The table below collects the calculated surface energy and mean nearest-neighbour distance of 19 films that contain copper, obtained with MACE-MPA-0 in MACE.

| crystal | crystal structure | film | surface energy (J/m²) | mean nearest-neighbour distance (Å) |
|---|---|---|---|---|
| ZnCu(10-10) | R-3m | 6.0 Å | 0.97 | 2.53 |
| AlNiCu(110) | I4mm | 6.2 Å | 1.38 | 2.46 |
| CaAlCuSb2(11-20) | P3m1 | 6.6 Å | 0.47 | 2.69 |
| GaCuSe2(110) | I-42d | 9.8 Å | 0.37 | 2.40 |
| NaCuSe(100) | P4/nmm | 6.0 Å | 0.35 | 2.58 |
| AlCoCu(110) | half-Heusler | 3.9 Å | 1.08 | 2.37 |
| Al4CuIr(100) | I422 | 12.2 Å | 1.55 | 2.53 |
| TiCu(11-20) | WC type | 5.3 Å | 1.45 | 2.57 |
| Cu5Pt(010) | Cmmm | 16.1 Å | 1.46 | 2.59 |
| AlInCu2O4(10-10) | P-3m1 | 8.0 Å | 0.52 | 1.90 |
| InNiCu(11-20) | P3m1 | 8.4 Å | 1.09 | 2.60 |
| Ti2Cu(001) | I4/mmm | 15.9 Å | 2.22 | 2.70 |
| AlNiCu2(11-20) | P3m1 | 4.0 Å | 1.45 | 2.40 |
| AlIn2Cu3O6(100) | C2/m | 10.1 Å | 1.19 | 1.91 |
| Al6CuRu2(100) | C2/m | 12.5 Å | 1.38 | 2.58 |
| LaCuSeO(100) | P4/nmm | 8.1 Å | 0.71 | 2.37 |
| Ba2Cu2O3(100) | C2/m | 6.5 Å | 0.54 | 2.00 |
| Cu2PdSn(010) | P2_1/m | 4.4 Å | 0.79 | 2.61 |
| AlNiCuRh(110) | Pmm2 | 6.4 Å | 1.30 | 2.51 |

No clear connection between the mean nearest-neighbour distance and the surface energy appears in these data. With 2.22 J/m², Ti2Cu(001) has the highest surface energy in the table, and NaCuSe(100) has the lowest, at 0.35 J/m².